### On the volume per atom, density and bulk modulus of crystals of two elements

The table below lists the volume per atom, density and bulk modulus of 9 crystals of two elements, as calculated with LDA in the unnamed plane-wave code.

```
crystal              volume per atom (Å³)  density (g/cm³)  bulk modulus (GPa)
GaSb (Immm)                          22.1              7.2                  66
Mo2C (P-3m1)                         12.1              9.4                 302
CuPd (CsCl type)                     12.6             11.2                 207
YRh (CsCl type)                      18.8              8.5                 132
Be2C (antifluorite)                   6.5              2.6                 217
Ti2Ag (I4/mmm)                       16.0              7.0                 135
TiSi (Cmmm)                          13.8              4.6                 147
TaN (P6/mmm)                         11.1             14.5                 314
Zr2Ir (I4/mcm)                       19.2             10.8                 148
```

A smaller volume per atom was usually found in the crystals whose bulk modulus was higher. This tendency did not hold for Zr2Ir and Ti2Ag. Although Zr2Ir had the higher bulk modulus (148 GPa against 135 GPa), its volume per atom of 19.2 Å³ was larger than the 16.0 Å³ of Ti2Ag.